All formation energy and volume per atom values for the 13 crystals that contain rhodium below were calculated in SevenNet at the SevenNet-0 level.

```json
[
  {"crystal": "AlCuRh", "structure": "Pmmm", "formation energy (eV/atom)": -0.3224, "volume per atom (Å³)": 16.11},
  {"crystal": "TiNbRhMo", "structure": "F-43m", "formation energy (eV/atom)": -0.4387, "volume per atom (Å³)": 15.92},
  {"crystal": "Fe2Rh2N", "structure": "P4/mmm", "formation energy (eV/atom)": -0.0427, "volume per atom (Å³)": 11.96},
  {"crystal": "TiCoRhRu", "structure": "Pmmm", "formation energy (eV/atom)": -0.3874, "volume per atom (Å³)": 13.49},
  {"crystal": "Rh2SiGe", "structure": "P2_1/c", "formation energy (eV/atom)": -0.7015, "volume per atom (Å³)": 14.77},
  {"crystal": "CdRh2Pb3", "structure": "Fmm2", "formation energy (eV/atom)": -0.1218, "volume per atom (Å³)": 22.19},
  {"crystal": "LaRhGe3", "structure": "I4mm", "formation energy (eV/atom)": -0.7682, "volume per atom (Å³)": 20.30},
  {"crystal": "Al4AgRhRu2", "structure": "R-3m", "formation energy (eV/atom)": -0.6388, "volume per atom (Å³)": 14.05},
  {"crystal": "RhRu", "structure": "R-3m", "formation energy (eV/atom)": 0.0466, "volume per atom (Å³)": 14.04},
  {"crystal": "ThRh2", "structure": "cubic Laves", "formation energy (eV/atom)": -0.8467, "volume per atom (Å³)": 18.73},
  {"crystal": "Al4Ni3Rh", "structure": "P4/mmm", "formation energy (eV/atom)": -0.7794, "volume per atom (Å³)": 12.45},
  {"crystal": "PdRh", "structure": "P4/mmm", "formation energy (eV/atom)": 0.0810, "volume per atom (Å³)": 14.84},
  {"crystal": "Al3NiPtRh", "structure": "P3m1", "formation energy (eV/atom)": -0.9159, "volume per atom (Å³)": 13.55}
]
```

The volume per atom is largest for CdRh2Pb3, at 22.19 Å³, and smallest for Fe2Rh2N, at 11.96 Å³. The formation energy and the volume per atom show no clear relation to each other in this table. LaRhGe3 and Al4Ni3Rh nearly match in formation energy, at −0.7682 eV/atom and −0.7794 eV/atom, but not in volume per atom, where they give 20.30 Å³ and 12.45 Å³.